This table gives minimum direct gap and effective electron mass for 8 crystals that contain oxygen. They were computed in GPAW 26.7.0 at the GLLB-SC level. Geometries were taken from a prior relaxation with PBEsol. The mean atomic mass is taken from the formula rather than from the calculations.

```
crystal   structure  minimum direct gap (eV)  mean atomic mass (u)  electron mass (mₑ)
TiO2          Fd-3m                      5.8                    27               1.154
GeSn3O8        P2/m                      2.9                    46               0.246
NaNbO3          R3m                      5.4                    33               0.791
MgZn2O3       I-4m2                      3.5                    34               0.320
CoAgO2     P6_3/mmc                      1.8                    50               0.623
YScO3          P3m1                      7.0                    36               0.997
MgZnSnO4       Imma                      3.8                    39               0.352
WMoPb2O8        I-4                      4.2                    69               1.626
```

A larger minimum direct gap is, as a rule, accompanied by a larger effective electron mass. Compare MgZn2O3 and CoAgO2: the minimum direct gap is 3.5 eV for MgZn2O3 and 1.8 eV for CoAgO2, while the effective electron mass is 0.320 mₑ and 0.623 mₑ. So the crystal with the larger minimum direct gap here has the smaller effective electron mass. At 7.0 eV, the minimum direct gap of YScO3 is the largest in the table. The smallest is that of CoAgO2, at 1.8 eV.